We calculated the minimum optical phonon frequency, maximum zone-centre phonon frequency without LO shift and lattice parameter a of 9 crystals with the antifluorite structure with PBE in GPAW. The table collects the results.

```json
[
  {"crystal": "Ag2Se", "min. optical phonon at Γ (cm⁻¹)": 38.89, "max. phonon at Γ, no LO shift (cm⁻¹)": 67.8, "a (Å)": 6.4456},
  {"crystal": "Cu2Te", "min. optical phonon at Γ (cm⁻¹)": 90.71, "max. phonon at Γ, no LO shift (cm⁻¹)": 104.0, "a (Å)": 6.1745},
  {"crystal": "Zn2Pt", "min. optical phonon at Γ (cm⁻¹)": 153.80, "max. phonon at Γ, no LO shift (cm⁻¹)": 157.8, "a (Å)": 5.9659},
  {"crystal": "Mg2Pb", "min. optical phonon at Γ (cm⁻¹)": 165.90, "max. phonon at Γ, no LO shift (cm⁻¹)": 197.4, "a (Å)": 6.9006},
  {"crystal": "V2Ni", "min. optical phonon at Γ (cm⁻¹)": 216.16, "max. phonon at Γ, no LO shift (cm⁻¹)": 228.5, "a (Å)": 5.5929},
  {"crystal": "V2Co", "min. optical phonon at Γ (cm⁻¹)": 214.14, "max. phonon at Γ, no LO shift (cm⁻¹)": 243.1, "a (Å)": 5.5598},
  {"crystal": "Fe2Ni", "min. optical phonon at Γ (cm⁻¹)": 189.33, "max. phonon at Γ, no LO shift (cm⁻¹)": 267.1, "a (Å)": 5.4974},
  {"crystal": "Al2Pt", "min. optical phonon at Γ (cm⁻¹)": 231.54, "max. phonon at Γ, no LO shift (cm⁻¹)": 288.2, "a (Å)": 5.9518},
  {"crystal": "Pd2Si", "min. optical phonon at Γ (cm⁻¹)": 180.38, "max. phonon at Γ, no LO shift (cm⁻¹)": 306.5, "a (Å)": 5.7363}
]
```

A higher minimum optical phonon frequency mostly goes with a smaller lattice parameter a. Al2Pt runs against this tendency: its minimum optical phonon frequency is higher than that of Fe2Ni (231.54 cm⁻¹ vs. 189.33 cm⁻¹), but its lattice parameter a is larger (5.9518 Å vs. 5.4974 Å).